For 13 crystals of space group C2/m, the table gives the band gap and formation energy as obtained from r2SCAN calculations carried out with VASP.

| crystal | band gap (eV) | formation energy (eV/atom) |
|---|---|---|
| ZrAl5C6 | 0.0 | 0.23 |
| ZnPb4Te5 | 0.2 | -0.42 |
| ZrTiSe4 | 0.3 | -1.26 |
| Mg2Ge3O8 | 4.1 | -2.24 |
| YAlGa2N4 | 2.0 | -0.86 |
| HfTi2SiO8 | 2.2 | -3.32 |
| Cd3Te2Se | 0.0 | -0.46 |
| GaSbO4 | 2.1 | -1.72 |
| IrRu | 0.0 | -0.04 |
| HfTi3Se8 | 0.0 | -1.23 |
| Ta2VMoC4 | 0.0 | -0.48 |
| Sn6Te2Se3S | 0.0 | -0.34 |
| Y2C3N6 | 2.8 | -1.01 |

The mean band gap is 2.8 eV for the 3 crystals that contain oxygen and 0.5 eV for all other crystals in the table. As a rule, though not always, a crystal with a higher formation energy has a smaller band gap. The trend does not hold for ZnPb4Te5 and HfTi3Se8. With -0.42 eV/atom, ZnPb4Te5 has the higher formation energy (against -1.23 eV/atom for HfTi3Se8), but its band gap is larger: 0.2 eV against 0.0 eV. One more exception involves Y2C3N6 and ZrTiSe4. If we compare the two, the formation energy of Y2C3N6 is higher, -1.01 eV/atom against -1.26 eV/atom. Its band gap, however, is larger: 2.8 eV for Y2C3N6 and 0.3 eV for ZrTiSe4.